# Calculated mean nearest-neighbour distance, band gap, ionisation energy and electron affinity for single layers

The table below lists the mean nearest-neighbour distance, band gap, ionisation energy and electron affinity of 10 single layers, all calculated with PW91 in Quantum ESPRESSO.

```
crystal   mean nearest-neighbour distance (Å)  band gap (eV)  ionisation energy (eV)  electron affinity (eV)
InS                                     2.553          1.627                    6.39                   4.766
InSe                                    2.677          1.391                    6.01                   4.617
CaCdCl4                                 2.689          4.013                    8.10                   4.088
MgBr2                                   2.699          4.770                    7.47                   2.697
AgBiCl4                                 2.731          1.804                    6.48                   4.677
CaHgCl4                                 2.733          2.563                    7.79                   5.224
NaBiCl4                                 2.744          2.814                    7.65                   4.832
KBiCl4                                  2.792          2.680                    7.54                   4.856
PbSb2Te4                                3.110          0.766                    5.20                   4.432
PbBi2Te4                                3.157          1.000                    5.49                   4.491
```

The band gap ranges from 0.766 eV for PbSb2Te4 up to 4.770 eV for MgBr2. As a rough guide, the crystals whose ionisation energy is higher are mostly also the ones whose band gap is larger. The tendency does not hold for CaHgCl4 and MgBr2. Although CaHgCl4 has a higher ionisation energy (7.79 eV against 7.47 eV), its band gap (2.563 eV) is smaller than that of MgBr2 (4.770 eV). MgBr2 and KBiCl4 have nearly the same ionisation energy (7.47 eV and 7.54 eV), but their band gap differs clearly: 4.770 eV against 2.680 eV.